For 13 crystals of four elements, the table gives the formation energy and effective electron mass as r2SCAN calculations in VASP yield them. Unlike the other columns, the mean atomic mass needs no calculation, since the formula fixes it.

```
crystal,structure,mean atomic mass (u),formation energy (eV/atom),electron mass (mₑ)
KTlPb2I6,C2/m,142,-1.1002,0.42
Zn2Cd2SnTe5,Cm,111,-0.4150,0.74
Ti2Pt2SiGe,R3m,98,-1.0251,0.57
AlGaInSb3,Pm,96,-0.2296,0.04
Mg4PbTe4Se,R3m,89,-0.9508,0.74
HfZnCu2Se4,I-4,86,-0.7567,0.54
Ba2BiSbO6,R-3,70,-2.2940,0.36
Sr2ZrSnO6,P4/mcc,48,-3.0825,0.44
La2YSc3O9,P4/mmm,43,-3.5898,0.65
SrCaZr2O6,Fm-3m,41,-3.5239,0.52
ZnGe2SnO7,C2,40,-1.7905,0.28
ScAl2InO6,R3,31,-3.0672,0.44
Li4SeSO8,P-1,19,-1.8500,1.04
```

The effective electron mass ranges from 0.04 mₑ for AlGaInSb3 to 1.04 mₑ for Li4SeSO8. The mean atomic mass and the effective electron mass show no clear relation in this table. A mean effective electron mass of 0.77 mₑ characterizes the 3 crystals that contain selenium, while the remaining crystals average 0.45 mₑ.